This entry lists 7 crystals of space group Pbam that contain oxygen together with their lattice parameter a and minimum direct gap, which I obtained from PBEsol calculations in the unnamed plane-wave code.

```
crystal   a (Å)  minimum direct gap (eV)
Zn2SiO4  4.9166                      2.4
Pb3O4    6.7962                      1.6
Ca2SnO4  5.7290                      2.9
Ca2PtO4  5.7097                      1.4
Mg2SnO4  5.1714                      2.9
Cd2SnO4  5.5712                      0.5
Nb2O5    5.6541                      2.6
```

There is no clear tendency linking the minimum direct gap to the lattice parameter a among these crystals. The largest lattice parameter a here belongs to Pb3O4, at 6.7962 Å. At the other end is Zn2SiO4, with 4.9166 Å. The lattice parameter a hardly differs between Ca2SnO4 (5.7290 Å) and Ca2PtO4 (5.7097 Å), while the minimum direct gap does, 2.9 eV against 1.4 eV.